The table lists the distance to the site's neighbours and change in volume per atom of 15 point defects in crystals that contain barium, calculated with PBE in VASP.

```
crystal	crystal structure	defect	mean distance to neighbours (Å)	change in volume (%)
Ba2ZrHfO6	Fm-3m	25% V	2.02	-1.787
BaSrTi2O6	Cm	8.33% N	2.05	0.617
Ba2HfTiO6	Amm2	16.7% N	2.10	1.490
Ba2LaRuO6	R-3	Hf-doped, cell of 40 atoms	2.14	-3.302
BaCrO2	P4/mmm	In-doped, cell of 32 atoms	2.24	2.304
BaReO3	cubic perovskite	25% Bi	2.24	9.482
Ba2YCu3O7	Pmmm	7.14% Cl	2.32	15.658
BaFeCoAs2	I-4m2	Ni-doped, cell of 25 atoms	2.38	0.288
Ba2Ti6O13	C2/m	7.69% Cl	2.51	6.891
BaAgAs	P6_3/mmc	Zn-doped, cell of 24 atoms	2.59	-0.173
BaPt5	P6/mmm	6.67% Ag	2.78	0.688
BaSrAl8	C2/m	In-doped, cell of 30 atoms	2.82	1.348
BaTaO3	cubic perovskite	Ca-doped, cell of 40 atoms	2.87	-0.926
BaCd2SeC	P3m1	I-doped, −1% biaxial strain in the (0001) plane, cell of 30 atoms	3.25	2.487
BaCr2As2	I4/mmm	Cs-doped, cell of 25 atoms	3.47	1.387
```

No clear trend connects change in volume per atom with distance to the site's neighbours in this table. At 3.47 Å, the distance to the site's neighbours of Cs-doped BaCr2As2 is the largest in the table. At 2.02 Å, that of Ba2ZrHfO6 with 25% V is the smallest.